## Densities of states near the Fermi level of crystals of three elements

For 13 crystals of three elements, the densities of states near the Fermi level were calculated with LAK in VASP, and the table gathers the results. These calculations start from structures that had already been relaxed with PBE. Unlike the other columns, the mean atomic mass comes straight from the formula rather than from the calculations.

| crystal | structure | mean atomic mass (u) | DOS within 0.2 eV of the Fermi level (states/eV per atom) |
|---|---|---|---|
| TiTa3C4 | C2/m | 80 | 0.281 |
| NiRu2Si6 | P-3m1 | 48 | 0.395 |
| GePb2C | P6_3mc | 125 | 0.336 |
| HfMoS5 | I4mm | 62 | 0.513 |
| NbSiC2 | P3m1 | 36 | 0.192 |
| HfTiSi4 | Amm2 | 56 | 0.204 |
| CaHgSn2 | P4/mmm | 120 | 0.489 |
| HfWN2 | P3m1 | 98 | 0.214 |
| InPt5P | P4/mmm | 160 | 0.184 |
| Hf2Nb3N5 | R-3m | 71 | 0.387 |
| Cd3BiAs | Cmme | 124 | 0.296 |
| Hf3CN2 | Immm | 96 | 0.240 |
| In3Ni4Ag3 | P2/m | 90 | 0.563 |

At the top stands In3Ni4Ag3, whose density of states near the Fermi level of 0.563 states/eV per atom is the highest in the table. At the other end lies InPt5P, at 0.184 states/eV per atom. In this table, density of states near the Fermi level and mean atomic mass show no clear relation.